For each of 9 crystals that contain bromine, the formation energy and minimum direct gap were calculated using PBE+D3(BJ) as implemented in SIESTA, and the results are collected in the following table.

```json
[
  {"crystal": "LiBr (CsCl type)", "formation energy (eV/atom)": -1.56, "minimum direct gap (eV)": 3.8},
  {"crystal": "K3BrCl2 (Immm)", "formation energy (eV/atom)": -2.23, "minimum direct gap (eV)": 4.9},
  {"crystal": "GaSBr (Pmmn)", "formation energy (eV/atom)": -0.85, "minimum direct gap (eV)": 1.5},
  {"crystal": "AgBr (rock salt)", "formation energy (eV/atom)": -0.51, "minimum direct gap (eV)": 2.8},
  {"crystal": "CuAgIBr (R3m)", "formation energy (eV/atom)": -0.31, "minimum direct gap (eV)": 1.0},
  {"crystal": "KSr2AsBr2 (P-6m2)", "formation energy (eV/atom)": -1.84, "minimum direct gap (eV)": 0.8},
  {"crystal": "BaBiBrO2 (I4mm)", "formation energy (eV/atom)": -2.03, "minimum direct gap (eV)": 2.0},
  {"crystal": "Cs3BrCl2 (P-6m2)", "formation energy (eV/atom)": -2.26, "minimum direct gap (eV)": 4.6},
  {"crystal": "CuAg2Br3 (P-3m1)", "formation energy (eV/atom)": -0.42, "minimum direct gap (eV)": 0.4}
]
```

- The minimum direct gap and the formation energy are inversely correlated in this set: a larger minimum direct gap is mostly accompanied by a lower formation energy.
- AgBr and KSr2AsBr2 depart from this trend: AgBr has the larger minimum direct gap (2.8 eV against 0.8 eV), yet its formation energy is higher (-0.51 eV/atom against -1.84 eV/atom).
- Averaged over the 3 crystals that contain silver, the formation energy is -0.41 eV/atom. For the other crystals the average is -1.79 eV/atom.